None of the numbers below were measured. The lattice parameter a and density of these 6 crystals of space group Pbca were calculated with r2SCAN+rVV10 in the unnamed plane-wave code. The average atomic mass comes from the chemical formula rather than from the calculations.

| crystal | mean atomic mass (u) | a (Å) | density (g/cm³) |
|---|---|---|---|
| CuF2 | 33.85 | 4.6488 | 5.3 |
| AgF2 | 48.62 | 5.1955 | 6.0 |
| PdS2 | 56.85 | 5.4820 | 5.0 |
| NiSe2 | 72.21 | 5.8673 | 7.0 |
| ZnSb | 93.57 | 6.1818 | 6.5 |
| H4SeC7 | 13.92 | 6.3654 | 2.1 |

Of all the crystals here, H4SeC7 has the largest lattice parameter a (6.3654 Å) and CuF2 the smallest (4.6488 Å). There is no clear trend linking mean atomic mass and lattice parameter a among these crystals.